On the volume per atom and band gap of crystals of space group C2

Below are volume per atom and band gap of 16 crystals of space group C2, all computed with PBEsol using VASP 6.6.1.

```
crystal      volume per atom (Å³)  band gap (eV)
Sc2AlInN4                    10.9           1.54
TaNb7C4N4                    10.9           0.00
NiSi                         11.2           0.00
Si3Pb3N8                     12.9           0.00
InHgH2O2                     13.0           0.00
CoRu4Mo3                     14.0           0.00
Ti4Al3Si4Ge                  14.9           0.00
NaV2BiO7                     15.0           2.30
ZrTiSi2Ge2                   15.9           0.00
Ti2GaSeS2                    16.2           0.00
Zr2Hf3SnO2                   17.3           0.00
InAu10Bi                     18.2           0.00
In2CoAuSn6                   23.0           0.00
Ga2Ag2Se3S                   23.3           0.46
In5Sn                        25.8           0.00
In7As2P5                     26.2           0.28
```

No clear link between the band gap and the volume per atom appears here. Crystals that contain tin (3 in all) average 22.0 Å³ in volume per atom, against 15.6 Å³ for the remaining ones.

Band gaps from PBEsol tend to fall below measured ones.